### Calculated maximum gap near the Fermi level and distance to the site's neighbours for point defects in crystals that contain arsenic

For 7 point defects in crystals that contain arsenic, we calculated the maximum gap near the Fermi level and distance to the site's neighbours with LDA in VASP, and the results are gathered in the table below.

| crystal | crystal structure | defect | max. gap near the Fermi level (eV) | mean distance to neighbours (Å) |
|---|---|---|---|---|
| LiAsO3 | R-3 | Bi-doped, cell of 40 atoms | 2.696 | 2.0822 |
| Al3AsP2 | I-4m2 | Ge-doped, cell of 30 atoms | 1.320 | 2.3766 |
| Al2AsP | P3m1 | Se-doped, cell of 32 atoms | 1.179 | 2.5186 |
| Ga2AsP | Pm | Se-doped, cell of 24 atoms | 0.705 | 2.5213 |
| AlGa4As3P2 | R3m | Sb-doped, cell of 30 atoms | 0.629 | 2.5535 |
| Ga4AsP3 | P-4m2 | Pb-doped, cell of 32 atoms | 0.427 | 2.6335 |
| Al2SbAs | R3m | Zn-doped, +1.5% biaxial strain in the (0001) plane, cell of 28 atoms | 0.243 | 2.5358 |

Among these crystals, Bi-doped LiAsO3 has the largest maximum gap near the Fermi level, at 2.696 eV, and Zn-doped Al2SbAs the smallest maximum gap near the Fermi level, at 0.243 eV. There is a general tendency for the maximum gap near the Fermi level to be smaller in crystals whose distance to the site's neighbours is larger.

Compare Sb-doped AlGa4As3P2 with Zn-doped Al2SbAs. Although the distance to the site's neighbours of Sb-doped AlGa4As3P2 (2.5535 Å) is larger than that of Zn-doped Al2SbAs (2.5358 Å), the maximum gap near the Fermi level of Sb-doped AlGa4As3P2 (0.629 eV) is larger than that of Zn-doped Al2SbAs (0.243 eV). The mean maximum gap near the Fermi level is 0.587 eV among the 3 crystals that contain gallium and 1.360 eV among the rest.